**Density, formation energy and volume per atom for a set of crystals of space group R3m**

The table lists density, formation energy and volume per atom for 12 crystals of space group R3m, calculated with PBEsol in Quantum ESPRESSO. Unlike the other columns, the mean atomic mass does not come from the calculations but from the formula.

| crystal | mean atomic mass (u) | density (g/cm³) | formation energy (eV/atom) | volume per atom (Å³) |
|---|---|---|---|---|
| BeHg4Te4Se | 140 | 7.503 | -0.1227 | 31.003 |
| CdHg4S5 | 108 | 7.046 | -0.2677 | 25.335 |
| HgPb3Te3Se | 160 | 6.612 | -0.1498 | 40.309 |
| Ti2GaN | 45 | 5.883 | -1.3360 | 12.664 |
| InBAs2 | 69 | 5.603 | 0.2644 | 20.410 |
| AlIn4Sb3As2 | 100 | 5.394 | -0.1158 | 30.826 |
| In8SbAs2P5 | 84 | 5.150 | -0.1644 | 27.105 |
| MgSnN2 | 43 | 5.045 | -0.3336 | 14.075 |
| Ga3In2P5 | 59 | 4.441 | -0.2939 | 22.199 |
| MgZnSe2 | 62 | 4.255 | -0.9181 | 24.158 |
| ScGe3B3 | 42 | 4.250 | 0.4490 | 16.480 |
| Si9C5 | 22 | 3.037 | 0.0989 | 12.216 |

The data show a tendency for mean atomic mass to increase with volume per atom: entries with a larger volume per atom mostly have a higher mean atomic mass. ScGe3B3 and Ti2GaN do not follow this tendency. ScGe3B3 has the larger volume per atom (16.480 Å³ against 12.664 Å³), but its mean atomic mass is lower (42 u against 45 u).

The volume per atom ranges from 12.216 Å³ for Si9C5 to 40.309 Å³ for HgPb3Te3Se. Mean volume per atom: 32.216 Å³ for the 3 crystals that contain mercury, 20.015 Å³ for the remaining ones.

The results do not address whether each crystal can be made. Not all of them have been made, and some exist only on paper.